# Table of distance to the site's neighbours, change in volume per atom and substitution energy for gallium-doped crystals that contain silicon

Below are 18 gallium-doped crystals that contain silicon with their distance to the site's neighbours, change in volume per atom and substitution energy, all computed with PBEsol using the unnamed plane-wave code.

```
crystal,crystal structure,defect,mean distance to neighbours (Å),change in volume (%),substitution energy (eV)
Co3PdSi4,R3,"Ga-doped, cell of 32 atoms",2.6420,2.475,3.26
ThTc2Si2,I4/mmm,"Ga-doped, +1.6% biaxial strain in the (001) plane, cell of 25 atoms",2.5097,0.381,1.27
Fe2Si,I4/mmm,"Ga-doped, cell of 27 atoms",2.4065,0.836,1.04
NbWSi3Ge,Pm,"Ga-doped, cell of 24 atoms",2.6994,0.736,0.70
Co3NiSi8,C2/m,"Ga-doped, cell of 36 atoms",2.3757,0.678,0.62
CdSiAs2,I-42d,"Ga-doped, cell of 40 atoms",2.5244,-0.076,0.60
MoSiGe,I4mm,"Ga-doped, cell of 27 atoms",2.6821,0.636,0.51
MgCu2SiS4,Pmn2_1,"Ga-doped, cell of 32 atoms",2.2672,1.065,0.49
TiSiGe,Fdd2,"Ga-doped, cell of 36 atoms",2.7336,0.620,0.37
NiSi,Pnma,"Ga-doped, cell of 32 atoms",2.4712,0.604,0.36
Ni3IrSi3Ge,Pm,"Ga-doped, cell of 32 atoms",2.5391,0.452,0.35
CaSi2,R-3m,"Ga-doped, −1.2% biaxial strain in the (0001) plane, cell of 48 atoms",2.4388,-0.035,0.31
Si,Ia-3,"Ga-doped, cell of 64 atoms",2.4433,0.175,0.25
WMo2Si6,C222,"Ga-doped, cell of 36 atoms",2.6329,0.474,0.23
Ti2SiGe,C2/m,"Ga-doped, cell of 28 atoms",2.7902,0.186,0.20
Si3Ge3Sn2,P3m1,"Ga-doped, cell of 32 atoms",2.5209,-0.357,0.08
Pt2SiGe,P2_1/m,"Ga-doped, cell of 32 atoms",2.6649,0.144,-0.20
Pt4Si3Ge,Pm,"Ga-doped, cell of 32 atoms",2.6745,0.273,-0.30
```

- A plot of distance to the site's neighbours against substitution energy for these crystals would show scatter rather than a trend.
- Mean distance to the site's neighbours: 2.6631 Å for the 8 crystals that contain germanium, 2.4712 Å for the remaining ones.
- Ga-doped Ti2SiGe has the largest distance to the site's neighbours in the table (2.7902 Å), and Ga-doped MgCu2SiS4 has the smallest distance to the site's neighbours (2.2672 Å).

The defects are neutral, and their energies are for atoms exchanged with the pure elements.